Crystals that contain thallium and their transverse speed of sound and elastic constant C44

The transverse speed of sound and elastic constant C44 given below for 11 crystals that contain thallium were obtained from PBEsol calculations performed with GPAW 26.7.0. The mean atomic mass listed in the table is not a calculated quantity but follows directly from the chemical formula.

<table>
<tr><th>crystal</th><th>structure</th><th>transverse speed of sound (km/s)</th><th>C44 (GPa)</th><th>mean atomic mass (u)</th></tr>
<tr><td>Tl4SnS4</td><td>P-43m</td><td>0.75</td><td>2.32</td><td>118.3</td></tr>
<tr><td>Tl3IBr2</td><td>P-6m2</td><td>0.92</td><td>12.73</td><td>150.0</td></tr>
<tr><td>NaTl3</td><td>Cu3Au type</td><td>0.95</td><td>12.50</td><td>159.0</td></tr>
<tr><td>InTlI2</td><td>P4/mmm</td><td>1.18</td><td>8.42</td><td>143.2</td></tr>
<tr><td>Na2Tl</td><td>P6/mmm</td><td>1.21</td><td>3.12</td><td>83.5</td></tr>
<tr><td>CaTl3</td><td>Cu3Au type</td><td>1.27</td><td>21.32</td><td>163.3</td></tr>
<tr><td>NaTlSe2</td><td>R-3m</td><td>1.66</td><td>19.39</td><td>96.3</td></tr>
<tr><td>GaTlSb2</td><td>P-4m2</td><td>1.75</td><td>26.14</td><td>129.4</td></tr>
<tr><td>Ca2LiTl</td><td>Heusler</td><td>2.21</td><td>30.80</td><td>72.9</td></tr>
<tr><td>TlBiO3</td><td>cubic perovskite</td><td>2.39</td><td>47.76</td><td>92.3</td></tr>
<tr><td>Sc3TlC</td><td>Pm-3m</td><td>3.72</td><td>84.06</td><td>70.3</td></tr>
</table>

Sc3TlC shows the highest elastic constant C44 of all entries, 84.06 GPa. At the other end of the range lies Tl4SnS4, with 2.32 GPa. Crystals with a higher transverse speed of sound generally also have a higher elastic constant C44, although the trend is not without exceptions. Na2Tl and Tl3IBr2 provide a counterexample. The transverse speed of sound of Na2Tl is higher (1.21 km/s against 0.92 km/s), but the elastic constant C44 of Na2Tl is lower (3.12 GPa against 12.73 GPa).